For 9 crystals of space group Pm, minimum direct gaps were computed using HSE06 in VASP, and the results are collected below. Structures used here were first relaxed at the PBE+D3(BJ) level. Mean atomic mass follows from the chemical formula alone and is given for comparison.

| crystal | minimum direct gap (eV) | mean atomic mass (u) |
|---|---|---|
| Al8Te2Se5S | 1.66 | 56 |
| Sn4Se3S5 | 1.77 | 73 |
| WMoSeS3 | 1.91 | 76 |
| Ga8Te2Se5S | 1.37 | 77 |
| Mo4Te2Se3S3 | 1.47 | 81 |
| In8Te2Se5S | 0.99 | 100 |
| W2Mo2TeSe7 | 1.37 | 103 |
| ScBiSb2Te3Se3 | 1.14 | 112 |
| W3MoTe3Se4S | 1.25 | 115 |

Sorting by mean atomic mass puts the crystals roughly, but not strictly, in order of falling minimum direct gap. WMoSeS3 and Al8Te2Se5S go against this: WMoSeS3 has the higher mean atomic mass (76 u against 56 u), yet its minimum direct gap is larger, 1.91 eV against 1.66 eV. A further exception: W3MoTe3Se4S has the higher mean atomic mass (115 u against 100 u for In8Te2Se5S), but its minimum direct gap (1.25 eV) is larger than the 0.99 eV of In8Te2Se5S.